## Table of mean nearest-neighbour distance and band gap for crystals that contain oxygen

The table lists 14 crystals that contain oxygen. For each one it gives the mean nearest-neighbour distance and band gap. All values were calculated with PBEsol in Quantum ESPRESSO. Expect the PBEsol band gaps to be somewhat smaller than measured values.

| crystal | mean nearest-neighbour distance (Å) | band gap (eV) |
|---|---|---|
| KYHf2O6 (P4/mmm) | 2.18 | 3.1 |
| MgZn3O4 (Cmmm) | 2.12 | 1.3 |
| Mn2NiO3 (P-3m1) | 2.12 | 0.0 |
| K2NbCuO4 (P-6m2) | 2.08 | 0.0 |
| Zr3HfO8 (C2/c) | 2.07 | 4.1 |
| Li2HfO3 (C2/c) | 2.05 | 4.4 |
| MgIn2SnO6 (P-6m2) | 2.03 | 0.0 |
| ZrAl2PbO6 (Imm2) | 1.97 | 2.3 |
| KSrNbPO6 (F-43m) | 1.95 | 0.0 |
| Ta2FeCuO7 (C2) | 1.89 | 0.0 |
| LiGaO2 (P6_3/mmc) | 1.82 | 2.7 |
| Ti2GeO6 (C2) | 1.77 | 3.8 |
| Ag2CO3 (C2/m) | 1.68 | 0.3 |
| WSO6 (P4mm) | 1.60 | 1.5 |

Of all crystals in the table, KYHf2O6 has the largest mean nearest-neighbour distance (2.18 Å). WSO6 has the smallest mean nearest-neighbour distance (1.60 Å). In this table, mean nearest-neighbour distance and band gap show no clear relation.